The minimum direct gap, minimum optical phonon frequency and maximum zone-centre phonon frequency without LO shift of 7 crystals of three elements were calculated with LDA, using CP2K, and are given in the table.

| crystal | structure | minimum direct gap (eV) | min. optical phonon at Γ (cm⁻¹) | max. phonon at Γ, no LO shift (cm⁻¹) |
|---|---|---|---|---|
| Cd4HgTe5 | R3m | 0.27 | 18.84 | 166.54 |
| Mo2TeSe3 | P3m1 | 1.13 | 26.97 | 347.61 |
| Al3InAs4 | P-4m2 | 1.29 | 57.40 | 382.38 |
| Al3SbP2 | I-4m2 | 1.17 | 83.35 | 420.37 |
| GaCuS2 | P6_3/mmc | 0.48 | 10.71 | 475.63 |
| AlBP2 | P3m1 | 1.35 | 127.61 | 709.48 |
| YAlO3 | Imma | 4.33 | 123.44 | 776.31 |

A higher minimum optical phonon frequency generally goes with a larger minimum direct gap here, though not in every case. Cd4HgTe5 and GaCuS2 go against this: Cd4HgTe5 has the higher minimum optical phonon frequency (18.84 cm⁻¹ against 10.71 cm⁻¹) but the smaller minimum direct gap (0.27 eV against 0.48 eV). For the 4 crystals that contain aluminium, mean minimum direct gap is 2.04 eV. For all others it is 0.63 eV.